Using rev-vdW-DF2 in VASP, we computed the density and volume per atom of 10 crystals of space group Pmma. The table summarizes these results. We list the mean atomic mass for reference. It derives from the formula, not from the calculations.

| crystal | density (g/cm³) | mean atomic mass (u) | volume per atom (Å³) |
|---|---|---|---|
| WMoSe4 | 8.017 | 99.28 | 20.56 |
| ReWO6 | 7.713 | 58.26 | 12.54 |
| CuSnO3 | 6.450 | 46.05 | 11.86 |
| WSnO5 | 6.114 | 54.65 | 14.84 |
| InBSb2 | 5.778 | 92.29 | 26.52 |
| MoSnS4 | 4.747 | 57.15 | 19.99 |
| ZnGeO2 | 4.544 | 42.50 | 15.53 |
| AlBSb2 | 4.454 | 70.33 | 26.22 |
| CuSiO3 | 3.992 | 27.93 | 11.62 |
| GaBN2 | 3.794 | 27.14 | 11.88 |

InBSb2 has the largest volume per atom in the table, at 26.52 Å³. CuSiO3 has the smallest, at 11.62 Å³. In most cases, the crystals with a larger volume per atom also have a higher mean atomic mass. ZnGeO2 and ReWO6 form an exception. ZnGeO2 leads in volume per atom, with 15.53 Å³ against 12.54 Å³. Its mean atomic mass is lower nonetheless, with 42.50 u against 58.26 u. We separate the 5 crystals that contain oxygen from the rest. Their mean volume per atom is 13.28 Å³, against 21.03 Å³ for the others.